For 11 crystals of space group P6_3/mmc, the table gives the elastic constant C11 and density of states near the Fermi level. These values come from calculations with PBEsol, carried out in VASP.

```
crystal  C11 (GPa)  DOS within 0.2 eV of the Fermi level (states/eV per atom)
Li2MgCd         51                                                        0.5
Li2CuSb        130                                                        0.1
Ga3Ru2         151                                                        0.5
SrRhAs         166                                                        0.9
Cu3P           169                                                        0.1
Au             223                                                        0.3
GaHgO2         224                                                        0.4
TiAlAg         229                                                        0.9
GaAuO2         255                                                        0.1
Ni2Sn          258                                                        0.6
Zr2RuN         339                                                        0.4
```

Knowing the elastic constant C11 of a crystal in this table tells us little about its density of states near the Fermi level.